Films that contain oxygen compared by electron affinity and minimum direct gap

Using TPSS in VASP 6.6.1, electron affinity and minimum direct gap were calculated for 13 films that contain oxygen, and the table gives the results. All structures come from an earlier relaxation with r2SCAN, a different method.

```
crystal       crystal structure    film  electron affinity (eV)  minimum direct gap (eV)
CuBiSeO(100)             P4/nmm   3.9 Å                     3.3                      0.6
RbO(100)                   Immm   6.2 Å                     1.1                      0.9
Cs2O(11-20)                R-3m  18.6 Å                     1.0                      1.1
ZnO(110)            zinc blende  11.3 Å                     4.7                      1.1
GeSnO4(010)                Cmmm  10.0 Å                     6.0                      1.2
In2O3(0001)                R-3c   7.3 Å                     4.7                      1.7
GeO2(101)                rutile   9.7 Å                     5.6                      1.8
ThSO(100)                P4/nmm   9.8 Å                     2.9                      2.0
TaNO(001)                P2_1/c   5.2 Å                     4.4                      2.0
SiO2(001)                  C2/c  10.3 Å                     4.5                      2.2
NaSbO2(001)                C2/c   4.4 Å                     2.2                      2.8
Hf2N2O(101)              I4/mmm   3.7 Å                     2.0                      3.5
SiGeO4(100)                Cmmm   6.1 Å                     4.7                      3.6
```

SiGeO4(100) shows the largest minimum direct gap here (3.6 eV), CuBiSeO(100) the smallest (0.6 eV). The electron affinity does not follow the minimum direct gap in any clear way across these crystals.